**Calculated formation energy, density and mean nearest-neighbour distance for crystals that contain sulfur**

We calculate the formation energy, density and mean nearest-neighbour distance of 8 crystals that contain sulfur with rev-vdW-DF2 in VASP 6.6.1 and collect the values in the table below. The mean atomic mass does not come from the calculations. It follows from the formula.

```
crystal     structure  formation energy (eV/atom)  density (g/cm³)  mean nearest-neighbour distance (Å)  mean atomic mass (u)
Pb4TeSe2S        Pmm2                      -0.520             7.88                               3.0131                   143
Hf2TeSe2S          Pm                      -1.302             7.25                               2.6379                   112
ZrPtTe2S2          Pm                      -0.786             7.00                               2.5642                   101
TiSn2Se3S3         Cm                      -0.661             4.82                               2.5598                    69
Mg3CdS4          P4mm                      -0.905             2.48                               2.4958                    39
Pt2Se3S          P2/m                      -0.395             9.05                               2.4822                   110
ZrPtS4           P2/m                      -1.001             5.64                               2.4601                    69
CrMoS4          P-6m2                      -0.923             4.51                               2.3507                    46
```

Crystals with a higher mean atomic mass mostly have a larger mean nearest-neighbour distance as well. Pt2Se3S breaks the pattern relative to TiSn2Se3S3. Its mean atomic mass is higher (110 u against 69 u), and still its mean nearest-neighbour distance is smaller (2.4822 Å against 2.5598 Å). CrMoS4 shows the smallest mean nearest-neighbour distance, 2.3507 Å, and Pb4TeSe2S the largest, 3.0131 Å.